Crystals of space group Pm that contain nitrogen: minimum direct gaps

The table lists the minimum direct gaps of 6 crystals of space group Pm that contain nitrogen, calculated with HSE03 in VASP. The crystal structures had been relaxed with PBE before these calculations. The mean atomic mass in the table is not a calculated result but follows directly from the formula.

```
crystal,mean atomic mass (u),minimum direct gap (eV)
GeSn5N8,56,1.1
Hf5GeN8,77,2.2
YAlGa2N4,39,2.9
ScAlGa2N4,33,3.6
Al2GaBN4,24,4.6
Si5GeN8,23,5.4
```

The minimum direct gap of Si5GeN8, 5.4 eV, is the largest value in the table, and that of GeSn5N8, 1.1 eV, is the smallest. Crystals with a higher mean atomic mass mostly have a smaller minimum direct gap. Compared with GeSn5N8, Hf5GeN8 has a higher mean atomic mass (77 u against 56 u) but a larger minimum direct gap (2.2 eV against 1.1 eV), which runs against the trend.